### Ionisation energy and surface energy in films that contain nitrogen

The table lists the ionisation energy and surface energy of 10 films that contain nitrogen, all calculated with PBE in VASP.

```
crystal         crystal structure    film  ionisation energy (eV)  surface energy (J/m²)
In5As4N(11-20)                R3m   8.5 Å                     5.0                   0.29
Ga3As2N(100)                I-4m2   3.8 Å                     4.7                   0.36
Y2Sc2InN5(110)             I4/mmm   9.5 Å                     3.5                   0.86
Al3AsN2(100)                 Imm2   6.6 Å                     5.3                   0.90
Mg3PN(100)                   Pnma   8.9 Å                     3.4                   1.04
InN(11-20)               wurtzite   3.6 Å                     5.4                   1.06
Al3PN2(100)                  Imm2  10.0 Å                     5.4                   1.07
ZrTiN2O(010)                   Cc   5.4 Å                     5.7                   1.21
InAlN2(11-20)                P3m1   8.3 Å                     5.3                   1.29
BN(11-20)                wurtzite   6.4 Å                     6.5                   2.21
```

Crystals with a higher surface energy mostly have a higher ionisation energy as well. The tendency fails for Mg3PN(100) against In5As4N(11-20): the surface energy of Mg3PN(100) is higher (1.04 J/m² versus 0.29 J/m²), and still its ionisation energy is lower (3.4 eV versus 5.0 eV). Likewise, InAlN2(11-20) has a higher surface energy than InN(11-20) (1.29 J/m² against 1.06 J/m²), and still its ionisation energy of 5.3 eV is lower than the 5.4 eV we compute for InN(11-20). Compare Mg3PN(100) and InN(11-20). Their surface energy nearly matches (1.04 J/m², 1.06 J/m²), while the ionisation energy clearly differs (3.4 eV, 5.4 eV). Of all entries, BN(11-20) shows the highest ionisation energy (6.5 eV), while Mg3PN(100) shows the lowest ionisation energy (3.4 eV).